Results for crystals that contain caesium: band gap and effective electron mass

In this round I calculated band gap and effective electron mass for 9 crystals that contain caesium using the unnamed plane-wave code with PBEsol, and I list the values here. Mean atomic masses follow from the formulas alone. They are not output of the calculations. Measured band gaps are usually larger than those calculated with PBEsol.

| crystal | structure | mean atomic mass (u) | band gap (eV) | electron mass (mₑ) |
|---|---|---|---|---|
| CsF | rock salt | 76.0 | 5.4 | 0.4 |
| Cs3RbPb4Br12 | Pm | 113.6 | 2.7 | 0.6 |
| CsRb3H4 | Pm-3m | 49.2 | 2.2 | 0.5 |
| CsKAgSbCl6 | F-43m | 61.4 | 1.1 | 0.3 |
| Cs2Cd2Br3Cl3 | Pmm2 | 83.7 | 1.0 | 0.2 |
| CsInS2 | I4/mcm | 78.0 | 2.1 | 0.3 |
| CsK3F4 | Pm-3m | 40.8 | 5.0 | 0.5 |
| Cs6Br3ClO | R-3c | 99.0 | 2.1 | 0.4 |
| Cs2Ag4IBrCl4 | Pm | 87.2 | 2.1 | 0.4 |

The band gap ranges from 1.0 eV for Cs2Cd2Br3Cl3 to 5.4 eV for CsF. On the whole, a larger effective electron mass is mostly found in the crystals whose band gap is larger. The trend fails for CsF and CsRb3H4. CsF leads in band gap, 5.4 eV to 2.2 eV, and yet its effective electron mass of 0.4 mₑ is smaller than the 0.5 mₑ of CsRb3H4. Averaged over the 4 crystals that contain chlorine, the band gap is 1.6 eV. For the rest it is 3.5 eV.